## Crystals of space group C2/m that contain oxygen: band gap and volume per atom

For each of 8 crystals of space group C2/m that contain oxygen, band gap and volume per atom are given. These were obtained with PBE, run in the unnamed plane-wave code.

| crystal | band gap (eV) | volume per atom (Å³) |
|---|---|---|
| LiCrO2 | 1.5 | 8.832 |
| CuCrO2 | 1.3 | 11.034 |
| GeO2 | 1.3 | 11.302 |
| GeSn3O8 | 0.7 | 11.834 |
| MnCr2AuO4 | 0.0 | 11.889 |
| NbO2 | 0.0 | 13.763 |
| NaAuO2 | 1.2 | 14.184 |
| Ba2Hg3Pd7O14 | 0.0 | 14.634 |

A larger volume per atom mostly goes with a smaller band gap here. Against this trend, the band gap of NaAuO2 (1.2 eV) is larger than that of MnCr2AuO4 (0.0 eV), even though the volume per atom of NaAuO2 (14.184 Å³) is larger than that of MnCr2AuO4 (11.889 Å³). Averaged over the 3 crystals that contain chromium, the volume per atom is 10.585 Å³. Over the remaining crystals it is 13.143 Å³. PBE usually gives volumes slightly larger than measured, and so densities slightly too low.